Computed volume per atom, minimum direct gap and effective electron mass for a set of crystals that contain tin

The entries of the following table give the volume per atom, minimum direct gap and effective electron mass of 15 crystals that contain tin, as computed with r2SCAN+rVV10 in the unnamed code.

| crystal | volume per atom (Å³) | minimum direct gap (eV) | electron mass (mₑ) |
|---|---|---|---|
| HfSiSn2O8 (Cmmm) | 10.96 | 3.03 | 0.3 |
| TiSnPb2O6 (Fm-3m) | 12.74 | 3.10 | 0.3 |
| SrCaHfSnO6 (Pmmm) | 13.37 | 4.51 | 0.4 |
| TaInSn2O6 (P4/mmm) | 13.55 | 2.08 | 0.3 |
| Zr3SnPb2O9 (P-3m1) | 14.35 | 2.58 | 0.3 |
| La2SnPbO6 (R-3) | 15.74 | 3.06 | 0.9 |
| MgSn3O4 (Cm) | 15.85 | 1.62 | 0.4 |
| ZnSnO2 (P4mm) | 16.67 | 2.18 | 0.5 |
| Hf3SnS8 (P-3m1) | 22.55 | 2.06 | 0.5 |
| SnS2 (CdI2 type) | 23.08 | 2.22 | 0.4 |
| SnPS3 (Pc) | 23.35 | 2.28 | 0.7 |
| GeSnS2 (P4mm) | 23.37 | 0.59 | 0.3 |
| HgSnPb4S6 (P-3m1) | 24.85 | 0.48 | 0.2 |
| SnAsBr (P3m1) | 28.44 | 1.14 | 0.4 |
| SnPb2I6 (P-3m1) | 41.77 | 2.26 | 0.4 |

The minimum direct gap ranges from 0.48 eV for HgSnPb4S6 to 4.51 eV for SrCaHfSnO6. In these crystals, a larger minimum direct gap generally goes along with a smaller volume per atom. A counterexample is provided by SnPb2I6, whose minimum direct gap of 2.26 eV is larger than the 1.62 eV of MgSn3O4, while its volume per atom of 41.77 Å³ is larger than that of MgSn3O4, which is 15.85 Å³. Taking the 3 crystals that contain hafnium as one group, their mean minimum direct gap comes to 3.20 eV, against 1.97 eV for all other crystals in the table. Although the minimum direct gap of SnS2 (2.22 eV) is close to that of SnPb2I6 (2.26 eV), the volume per atom is 23.08 Å³ for the one and 41.77 Å³ for the other.

Some of these crystals exist only on paper, and calculations of this kind do not reveal whether they can be made.